This table holds calculated surface energy and mean nearest-neighbour distance for 16 films that contain zirconium. The calculations were done in SevenNet at the SevenNet-0 level.

| crystal | crystal structure | film | surface energy (J/m²) | mean nearest-neighbour distance (Å) |
|---|---|---|---|---|
| ZrPtGe(110) | half-Heusler | 10.8 Å | 1.29 | 2.64 |
| ZrCo2Si2(100) | I4/mmm | 5.6 Å | 2.19 | 2.35 |
| ZrTiN2(11-20) | P-6m2 | 7.6 Å | 2.08 | 2.11 |
| ZrHf3O8(010) | Immm | 6.9 Å | 0.81 | 2.00 |
| ZrWSi2(010) | Pmc2_1 | 10.0 Å | 2.14 | 2.55 |
| ZrTiSi4(110) | F222 | 8.6 Å | 1.78 | 2.57 |
| ZrHf2CN2(110) | I4mm | 6.8 Å | 1.42 | 2.25 |
| ZrHf2TiO8(010) | Cmm2 | 3.4 Å | 1.66 | 1.99 |
| ZrRu2(10-10) | P6_3/mmc | 4.4 Å | 2.20 | 2.64 |
| Zr4AlPb(11-20) | P-6m2 | 10.0 Å | 1.05 | 2.94 |
| ZrGa3(100) | I4/mmm | 5.8 Å | 1.20 | 2.80 |
| Zr2N(100) | rutile | 13.4 Å | 1.70 | 2.25 |
| Zr2TaGe2(100) | P4/mbm | 10.4 Å | 2.19 | 2.70 |
| ZrHfN(100) | Cmmm | 7.5 Å | 1.63 | 2.21 |
| Zr2Fe(101) | I4/mcm | 4.2 Å | 1.61 | 2.53 |
| Zr3Hf(11-20) | P-6m2 | 7.9 Å | 1.55 | 2.96 |

The surface energy ranges from 0.81 J/m² for ZrHf3O8(010) to 2.20 J/m² for ZrRu2(10-10). Knowing the mean nearest-neighbour distance of a crystal in this table tells little about its surface energy. Two crystals of nearly equal mean nearest-neighbour distance, ZrHf3O8(010) at 2.00 Å and ZrHf2TiO8(010) at 1.99 Å, have a clearly different surface energy, namely 0.81 J/m² and 1.66 J/m². Averaged over the 3 crystals that contain silicon, the surface energy is 2.04 J/m². The remaining crystals give a mean of 1.57 J/m².